## Calculated mean nearest-neighbour distance, work function and surface energy for films that contain tin

This page collects the calculated mean nearest-neighbour distance, work function and surface energy of 12 films that contain tin, obtained with PBEsol in VASP 6.6.1.

```
crystal	crystal structure	film	mean nearest-neighbour distance (Å)	work function (eV)	surface energy (J/m²)
Si3Sn2C(010)	Imm2	11.8 Å	2.2283	4.38	1.1
AgAu2Sn(11-20)	P-6m2	4.2 Å	2.7095	4.47	0.8
TiNiSn(110)	half-Heusler	8.3 Å	2.4438	4.30	2.1
Cu3AuSn4(10-10)	P-3m1	10.8 Å	2.5782	4.39	0.9
Si2Sn(110)	I4/mmm	7.1 Å	2.6176	3.92	0.7
SnP(110)	I4mm	10.8 Å	2.6199	4.25	0.6
YSn3(111)	Cu3Au type	8.0 Å	3.1753	4.07	0.5
NaSn2(100)	Fmmm	7.0 Å	3.1339	3.47	0.4
Cu3Sn(100)	Pmmn	6.4 Å	2.6030	4.66	1.1
Mg3Sn(0001)	P6_3/mmc	10.4 Å	3.0940	3.70	0.5
AgAuSn(100)	I4mm	7.3 Å	2.7859	4.46	0.8
Si2GeSn(010)	Cm	7.7 Å	2.5042	4.46	0.8
```

On the whole, the surface energy is higher where the work function is larger. AgAu2Sn(11-20) goes against this: its work function is larger than that of TiNiSn(110) (4.47 eV against 4.30 eV), yet its surface energy is lower (0.8 J/m² against 2.1 J/m²). AgAuSn(100) also deviates. Its work function of 4.46 eV is larger than the 4.38 eV of Si3Sn2C(010), but its surface energy of 0.8 J/m² is lower than the 1.1 J/m² of Si3Sn2C(010).